### Crystals of three elements and their calculated densities

What you see in the table are the densities of 6 crystals of three elements, calculated with PET-MAD-S 1.6 using UPET. The column with the mean atomic mass needs no calculation at all. You can read it off the formula.

```
crystal   structure  mean atomic mass (u)  density (g/cm³)
HfTiC2         R-3m                    63              9.1
Zn7Se3S4        R3m                    59              4.7
NbAlN2         R-3m                    37              6.5
OsAsP        Pmn2_1                    99             10.2
LaRuC        P4/nmm                    84              7.2
Ca3SbP         Pmm2                    55              2.6
```

The density is highest for OsAsP (10.2 g/cm³) and lowest for Ca3SbP (2.6 g/cm³). In general, a higher density comes with a higher mean atomic mass in this table, with some exceptions. HfTiC2 and LaRuC go against the trend. HfTiC2 has the higher density of the two (9.1 g/cm³ versus 7.2 g/cm³), but its mean atomic mass of 63 u is lower than the 84 u we get for LaRuC. Here LaRuC has heavier atoms than HfTiC2 and is still less dense. The explanation is the volume: each atom of LaRuC takes 19.3 Å³, each atom of HfTiC2 only 11.4 Å³. Density is mean atomic mass divided by volume per atom, so nothing else is needed.